Here we collect 10 crystals that contain aluminium and list their formation energy, volume per atom and Fermi velocity. All values were calculated with PBE, using Quantum ESPRESSO 7.5.

| crystal | structure | formation energy (eV/atom) | volume per atom (Å³) | mean Fermi velocity (×10⁵ m/s) |
|---|---|---|---|---|
| AlW3 | P2/m | 0.06 | 15.8 | 3.97 |
| TiAlRu2 | P4/mmm | -0.73 | 14.1 | 4.10 |
| AlAs | rock salt | -0.21 | 18.7 | 7.43 |
| Al2AsN | P-4m2 | -0.56 | 16.0 | 4.71 |
| Al2Pt | P4/mmm | -0.59 | 17.8 | 8.10 |
| Al2RhRu | Heusler | -0.90 | 13.5 | 7.96 |
| AlCu3 | P-6m2 | -0.06 | 12.7 | 8.53 |
| TiAlCoNi | Pmmm | -0.50 | 12.6 | 3.12 |
| NbAl | WC type | -0.19 | 17.4 | 4.79 |
| AlNiCu | P3m1 | -0.15 | 12.5 | 4.78 |

If we sort the table by volume per atom, AlAs comes out on top with 18.7 Å³ and AlNiCu at the bottom with 12.5 Å³. For this set of crystals, Fermi velocity and volume per atom appear to be unrelated. The Fermi velocity hardly differs between Al2Pt (8.10 ×10⁵ m/s) and Al2RhRu (7.96 ×10⁵ m/s). The volume per atom, on the other hand, does: 17.8 Å³ against 13.5 Å³.